# Substitution energy and change in volume per atom of copper-doped crystals

Calculated values of the substitution energy and change in volume per atom for 11 copper-doped crystals are summarized below. The calculations used PBEsol as implemented in the unnamed code.

| crystal | crystal structure | defect | substitution energy (eV) | change in volume (%) |
|---|---|---|---|---|
| LiHg3 | P6_3/mmc | Cu-doped, +1.2% biaxial strain in the (0001) plane, cell of 24 atoms | 1.7 | −1.3 |
| CdO | rock salt | Cu-doped, cell of 32 atoms | 1.8 | −1.0 |
| AgAu3 | Cu3Au type | Cu-doped, cell of 32 atoms | 0.1 | −0.8 |
| Al2Au | antifluorite | Cu-doped, cell of 48 atoms | 0.8 | −0.8 |
| NbN | WC type | Cu-doped, cell of 36 atoms | 3.9 | −0.5 |
| NbRu3 | P4/mmm | Cu-doped, −1.6% biaxial strain in the (001) plane, cell of 32 atoms | 0.1 | −0.3 |
| Zn3N2 | Ia-3 | Cu-doped, cell of 40 atoms | 1.5 | −0.1 |
| Al4Ni3Rh | P4/mmm | Cu-doped, cell of 32 atoms | 0.8 | 0.5 |
| GeO2 | rutile | Cu-doped, cell of 24 atoms | 5.3 | 0.6 |
| Ni3S4 | Fd-3m | Cu-doped, cell of 28 atoms | 0.6 | 1.1 |
| PbTiO3 | P4mm | Cu-doped, cell of 40 atoms | 9.8 | 1.2 |

Of all entries, Cu-doped PbTiO3 shows the largest change in volume per atom and Cu-doped LiHg3 the smallest, at 1.2 % and −1.3 % respectively. The change in volume per atom does not follow the substitution energy in any evident way here.

Only neutral defects are considered, and the pure elements serve as the source and sink for the exchanged atoms.